Antimony-doped crystals, calculated distance to the site's neighbours and change in volume per atom

Quantum ESPRESSO calculations with PBEsol give the distance to the site's neighbours and change in volume per atom listed here for 11 antimony-doped crystals.

```json
[
  {"crystal": "ZnPtF6", "crystal structure": "R-3", "defect": "Sb-doped, cell of 32 atoms", "mean distance to neighbours (Å)": 2.16, "change in volume (%)": 5.789},
  {"crystal": "MoSiC2", "crystal structure": "P3m1", "defect": "Sb-doped, cell of 32 atoms", "mean distance to neighbours (Å)": 2.09, "change in volume (%)": 2.679},
  {"crystal": "SiSnC2", "crystal structure": "P3m1", "defect": "Sb-doped, cell of 32 atoms", "mean distance to neighbours (Å)": 2.17, "change in volume (%)": 2.404},
  {"crystal": "Ge", "crystal structure": "P6_3/mmc", "defect": "Sb-doped, cell of 32 atoms", "mean distance to neighbours (Å)": 2.64, "change in volume (%)": 2.191},
  {"crystal": "MgHgSe2", "crystal structure": "P3m1", "defect": "Sb-doped, cell of 36 atoms", "mean distance to neighbours (Å)": 2.78, "change in volume (%)": 1.994},
  {"crystal": "ZnCd2Hg2Te5", "crystal structure": "R3m", "defect": "Sb-doped, cell of 30 atoms", "mean distance to neighbours (Å)": 2.99, "change in volume (%)": 1.909},
  {"crystal": "La2Ti2O7", "crystal structure": "Fd-3m", "defect": "Sb-doped, cell of 44 atoms", "mean distance to neighbours (Å)": 2.09, "change in volume (%)": 1.671},
  {"crystal": "MgCdSn2O6", "crystal structure": "R3", "defect": "Sb-doped, cell of 40 atoms", "mean distance to neighbours (Å)": 2.04, "change in volume (%)": 0.834},
  {"crystal": "Ca6GeSnO2", "crystal structure": "Fm-3m", "defect": "Sb-doped, cell of 40 atoms", "mean distance to neighbours (Å)": 3.40, "change in volume (%)": 0.674},
  {"crystal": "HgTe", "crystal structure": "wurtzite", "defect": "Sb-doped, cell of 36 atoms", "mean distance to neighbours (Å)": 2.72, "change in volume (%)": -0.373},
  {"crystal": "PbTiO3", "crystal structure": "P4mm", "defect": "Sb-doped, cell of 40 atoms", "mean distance to neighbours (Å)": 1.98, "change in volume (%)": -1.212}
]
```

Distance to the site's neighbours ranges from 1.98 Å for Sb-doped PbTiO3 to 3.40 Å for Sb-doped Ca6GeSnO2. In this table the distance to the site's neighbours and the change in volume per atom show no clear relation. Mean distance to the site's neighbours: 2.83 Å for the 3 crystals that contain mercury, 2.32 Å for the rest.